### Calculated density, bulk modulus, Poisson's ratio and mean nearest-neighbour distance for crystals that contain vanadium

Below are 19 crystals that contain vanadium. For each, the table gives density, bulk modulus, Poisson's ratio and mean nearest-neighbour distance, calculated with r2SCAN in the unnamed code.

```
crystal,structure,density (g/cm³),bulk modulus (GPa),Poisson's ratio,mean nearest-neighbour distance (Å)
V2Cd2O7,C2/m,4.71,95.49,0.358,1.802
Li3VS4,P-43m,1.59,12.71,0.276,2.265
TaVMoP3,P3m1,8.03,204.51,0.231,2.433
TaVB4,Pmma,8.95,302.75,0.199,1.941
Ta3VC4,Cmmm,12.52,324.04,0.214,2.187
V2Co,I4/mcm,7.18,221.62,0.366,2.401
V3Ni,Pm-3n,7.05,215.36,0.291,2.386
V6CoRh,Pm-3,7.55,229.87,0.283,2.382
VFeBi,half-Heusler,10.26,153.02,0.396,2.551
Ta5V3N8,Amm2,12.28,348.48,0.233,2.141
Ta2VB6,R-3m,10.08,305.53,0.205,1.957
Nb3V3CoRh,R3,8.34,213.39,0.307,2.496
VRu3,Cu3Au type,10.93,299.53,0.290,2.669
Nb2V2Si4As3P,I4mm,6.05,162.01,0.233,2.547
V2SiC,P4/mmm,5.06,197.80,0.286,2.264
VPdPt,Pmmn,13.68,239.16,0.317,2.663
Ti2VC2N,I4mm,5.38,289.83,0.206,2.098
TaVRuW,F-43m,14.27,269.22,0.320,2.693
ZrVWC2,R3m,9.50,239.47,0.251,2.135
```

Ta5V3N8 has the highest bulk modulus in the table, at 348.48 GPa. Li3VS4 has the lowest bulk modulus, at 12.71 GPa. There is a tendency here. Crystals with a higher density mostly show a higher bulk modulus too.

Take VFeBi and Ti2VC2N. VFeBi has the higher density, 10.26 g/cm³ against 5.38 g/cm³. But its bulk modulus is lower, 153.02 GPa against 289.83 GPa. Split the table in two. The 6 crystals that contain tantalum average 292.42 GPa in bulk modulus, the others 197.64 GPa.